### Calculated electron affinity, band gap and ionisation energy of films with (100) faces

The values in the table below are the electron affinity, band gap and ionisation energy of 7 films with (100) faces, calculated with rev-vdW-DF2 using CP2K. For the structures, I took the ones previously relaxed with r2SCAN.

| crystal | crystal structure | film | electron affinity (eV) | band gap (eV) | ionisation energy (eV) |
|---|---|---|---|---|---|
| SrAgSF(100) | P4/nmm | 6.1 Å | 3.3 | 0.50 | 3.812 |
| ZrSe2(100) | Pca2_1 | 13.3 Å | 3.5 | 0.86 | 4.409 |
| Sn4PbTe4Se(100) | I4/mmm | 8.8 Å | 4.1 | 0.47 | 4.573 |
| Al4GaSb5(100) | Imm2 | 8.7 Å | 4.1 | 0.78 | 4.912 |
| In3As2P(100) | I-4m2 | 4.3 Å | 3.7 | 1.45 | 5.107 |
| Ag2HgSiTe4(100) | I-42m | 9.4 Å | 4.8 | 0.40 | 5.189 |
| AlInTl2Se4(100) | I-42m | 12.0 Å | 5.1 | 0.85 | 5.933 |

The highest ionisation energy belongs to AlInTl2Se4(100) and the lowest ionisation energy belongs to SrAgSF(100), with values of 5.933 eV and 3.812 eV. The ionisation energy follows the electron affinity fairly well, in the sense that crystals whose electron affinity is larger mostly have a higher ionisation energy too. An example that does not follow the pattern is Sn4PbTe4Se(100), whose electron affinity of 4.1 eV exceeds the 3.7 eV of In3As2P(100), while the ionisation energy of Sn4PbTe4Se(100) (4.573 eV) is lower than that of In3As2P(100) (5.107 eV).